## Computed lattice parameter c, maximum zone-centre phonon frequency without LO shift and minimum direct gap for crystals with the wurtzite structure

For each of 17 crystals with the wurtzite structure, the table shows the lattice parameter c, maximum zone-centre phonon frequency without LO shift and minimum direct gap. These are calculated values (LDA, VASP).

| crystal | c (Å) | max. phonon at Γ, no LO shift (cm⁻¹) | minimum direct gap (eV) |
|---|---|---|---|
| CuH | 4.435 | 1234.58 | 1.4 |
| BP | 5.250 | 814.26 | 2.7 |
| AlN | 4.953 | 730.40 | 4.4 |
| GaN | 5.144 | 697.71 | 2.1 |
| ZnO | 5.167 | 555.39 | 0.8 |
| LiF | 4.634 | 554.76 | 7.8 |
| AlP | 6.309 | 438.29 | 2.3 |
| GaP | 6.272 | 373.83 | 1.3 |
| AlAs | 6.547 | 362.91 | 1.7 |
| ZnS | 6.154 | 348.25 | 2.2 |
| AlSb | 7.119 | 324.18 | 1.0 |
| CdS | 6.659 | 307.42 | 1.0 |
| MgSe | 6.724 | 297.31 | 2.6 |
| GaAs | 6.519 | 270.77 | 0.5 |
| ZnSe | 6.475 | 221.55 | 1.3 |
| ZnTe | 6.976 | 190.68 | 1.3 |
| CdTe | 7.444 | 150.51 | 0.7 |

By maximum zone-centre phonon frequency without LO shift, CuH comes out on top with 1234.58 cm⁻¹ and CdTe at the bottom with 150.51 cm⁻¹. Where the lattice parameter c is larger, the maximum zone-centre phonon frequency without LO shift is usually lower.

BP and LiF are an exception. BP has a larger lattice parameter c than LiF (5.250 Å and 4.634 Å), but a higher maximum zone-centre phonon frequency without LO shift (814.26 cm⁻¹ and 554.76 cm⁻¹). Going down the group, the maximum zone-centre phonon frequency without LO shift falls at each step: GaN 697.71 cm⁻¹, GaP 373.83 cm⁻¹, GaAs 270.77 cm⁻¹.